# Computed volume per atom, transverse speed of sound and Young's modulus for a set of crystals that contain germanium

In this example, 11 crystals that contain germanium are compared. Their volume per atom, transverse speed of sound and Young's modulus were calculated with PET-OMat-S, using UPET.

```
crystal             volume per atom (Å³)  transverse speed of sound (km/s)  Young's modulus (GPa)
GeO2 (P3_121)                      14.39                               2.6                   65.9
Sc3AlGe (Pm-3m)                    25.39                               3.5                   94.4
NiPtGe (P3m1)                      14.55                               1.7                   99.5
Ni2Ru2SiGe (P3m1)                  12.50                               2.5                  159.0
Cr2Co2SiGe (P-3m1)                 11.84                               2.8                  159.7
MnCr3Co4Ge4 (C2/m)                 12.24                               2.9                  181.4
Cr6GeSn (P-6m2)                    13.27                               3.0                  190.2
Ta2Co4Si3Ge (Amm2)                 13.08                               2.9                  211.1
YV3Mn3Ge6 (P6mm)                   15.04                               3.7                  236.5
Mg3ZnSi2Ge2N8 (P1)                 11.36                               4.9                  244.0
Si3GeC2 (C222_1)                   13.51                               5.4                  262.4
```

It can be seen that transverse speed of sound and Young's modulus mostly rise together: the crystals with a higher transverse speed of sound usually have a higher Young's modulus. Not all crystals follow the trend, as Sc3AlGe and Cr2Co2SiGe show. The transverse speed of sound is higher for Sc3AlGe (3.5 km/s versus 2.8 km/s), but the Young's modulus of Sc3AlGe, 94.4 GPa, is lower than that of Cr2Co2SiGe, 159.7 GPa. A second case of this kind is given by GeO2 and NiPtGe. The transverse speed of sound is 2.6 km/s for GeO2 and 1.7 km/s for NiPtGe, so it is higher for GeO2. The Young's modulus, however, is 65.9 GPa for GeO2 and 99.5 GPa for NiPtGe, which means that it is lower for GeO2. The lowest Young's modulus in this set, 65.9 GPa, belongs to GeO2, and the highest Young's modulus, 262.4 GPa, belongs to Si3GeC2.